Listed here are 16 crystals that contain hafnium with their density and mean nearest-neighbour distance, calculated at the PBE level using VASP. Unlike the other columns, the mean atomic mass was not calculated but derived from the formula of each crystal.

\begin{tabular}{lrrr}
\hline
crystal & density (g/cm³) & mean atomic mass (u) & mean nearest-neighbour distance (Å) \\
\hline
Sr2HfTiO6 (P4/mcc) & 6.314 & 50 & 2.1289 \\
Hf3Rh3SiGe2 (P-6) & 11.468 & 113 & 2.5767 \\
ZrHf2TaO8 (C222) & 7.446 & 63 & 2.0526 \\
Zr3Hf4C3N4 (I4mm) & 10.450 & 77 & 2.2872 \\
ZrHfAl2Si2 (P-3m1) & 6.237 & 63 & 2.6942 \\
Hf3GeO8 (P2/m) & 8.494 & 61 & 2.0100 \\
HfNiGe (half-Heusler) & 10.235 & 103 & 2.5367 \\
Hf2NiRu (Immm) & 12.909 & 129 & 2.7619 \\
ZrHfSi2 (Pmmn) & 7.497 & 81 & 2.7165 \\
Hf3Ta2NbC6 (C2/m) & 12.433 & 89 & 2.2589 \\
HfSiGeSn3N8 (Pm) & 5.847 & 53 & 1.9117 \\
HfTaMoC3 (P3m1) & 12.009 & 82 & 2.2318 \\
Ba2Hf2SO5 (Pmmm) & 7.389 & 74 & 2.2891 \\
Hf5NbN6 (P-3m1) & 12.850 & 89 & 2.2494 \\
Hf3TiO8 (P-4m2) & 8.979 & 59 & 2.0241 \\
HfWC2 (P-6m2) & 12.047 & 97 & 2.1535 \\
\hline
\end{tabular}

Crystals with a higher mean atomic mass mostly have a higher density as well. Ba2Hf2SO5 does not fit this tendency: its mean atomic mass is higher than that of Hf3TiO8 (74 u against 59 u), yet its density is lower (7.389 g/cm³ against 8.979 g/cm³). The lower density of Ba2Hf2SO5 despite its heavier atoms follows from the space they occupy: the volume per atom is 16.713 Å³ for Ba2Hf2SO5 and 10.963 Å³ for Hf3TiO8. ZrHfSi2 and HfTaMoC3 are almost alike in mean atomic mass, at 81 u and 82 u, while their density differs clearly, being 7.497 g/cm³ for ZrHfSi2 and 12.009 g/cm³ for HfTaMoC3. Of the crystals in the table, Hf2NiRu has the highest density (12.909 g/cm³) and HfSiGeSn3N8 the lowest (5.847 g/cm³).